**Crystals of four elements with their calculated elastic constant C12, elastic constant C11 and elastic constant C13**

This table gives calculated elastic constant C12, elastic constant C11 and elastic constant C13 for 11 crystals of four elements. The method is MACE-MPA-0, and the calculations were done in MACE.

| crystal | structure | C12 (GPa) | C11 (GPa) | C13 (GPa) |
|---|---|---|---|---|
| Hf2TiCN2 | I4mm | 175.3 | 518.42 | 152 |
| La2VAlO6 | P4/mmm | 130.2 | 301.50 | 130 |
| AlBPN | P3m1 | 83.8 | 240.89 | 59 |
| SrFe2SnO6 | P4/mmm | 137.9 | 230.42 | 123 |
| La2ScGaO6 | R-3 | 197.2 | 219.94 | 94 |
| TiSnPb2O6 | I4mm | 48.5 | 204.41 | 47 |
| La2YSc3O9 | P3m1 | 153.9 | 174.90 | 101 |
| Ca2HgB2O6 | R-3m | 104.8 | 138.45 | 46 |
| Al4GaBiAs4 | R3m | 51.2 | 112.03 | 44 |
| LiPt4Bi2P | P4/mmm | 48.8 | 88.47 | 24 |
| LaGdGe2Sn2 | I-4m2 | 50.6 | 85.18 | 46 |

- As a rule here, the elastic constant C13 is higher in crystals whose elastic constant C11 is higher.
- Not every crystal fits. AlBPN has the higher elastic constant C11 (240.89 GPa, against 174.90 GPa for La2YSc3O9) but the lower elastic constant C13 (59 GPa, against 101 GPa).
- The elastic constant C11 is highest for Hf2TiCN2, at 518.42 GPa, and lowest for LaGdGe2Sn2, at 85.18 GPa.

Calculations of this kind do not show whether all of these crystals can be made. Some of them exist only on paper.